We calculated the minimum direct gaps of 15 crystals that contain silicon with PBEsol. The calculations used Quantum ESPRESSO 7.5. The table gives the results. Before these calculations, all structures had been relaxed with PBE. The mean atomic mass is not a calculated result. It follows from the formula.

| crystal | structure | minimum direct gap (eV) | mean atomic mass (u) |
|---|---|---|---|
| SiO2 | P3_221 | 5.90 | 20 |
| SiO2 | I-42d | 5.72 | 20 |
| SiO2 | P4_12_12 | 5.50 | 20 |
| ZrSiGeO6 | P2 | 4.58 | 32 |
| ZrTiSi2O8 | P1 | 4.20 | 27 |
| SiGeO4 | C222_1 | 4.18 | 27 |
| Si2GeSnO8 | C2 | 3.28 | 31 |
| Si3Ge3N8 | Pm | 3.11 | 30 |
| SiGe6O8 | P6_3mc | 2.71 | 39 |
| GeSiC2 | I-42d | 1.44 | 31 |
| HfSiGe3SnN8 | Pm | 1.39 | 47 |
| Si2Ge | P3m1 | 1.04 | 43 |
| NaSi | I4_1/acd | 0.84 | 26 |
| Si2Sn | Imm2 | 0.60 | 58 |
| SiGe4 | I-4m2 | 0.19 | 64 |

The minimum direct gap is largest for SiO2 (P3_221), at 5.90 eV, and smallest for SiGe4, at 0.19 eV. Crystals with a higher mean atomic mass tend to have a smaller minimum direct gap. An exception is ZrSiGeO6. Its mean atomic mass of 32 u is higher than the 26 u of NaSi. Its minimum direct gap of 4.58 eV is larger than the 0.84 eV of NaSi.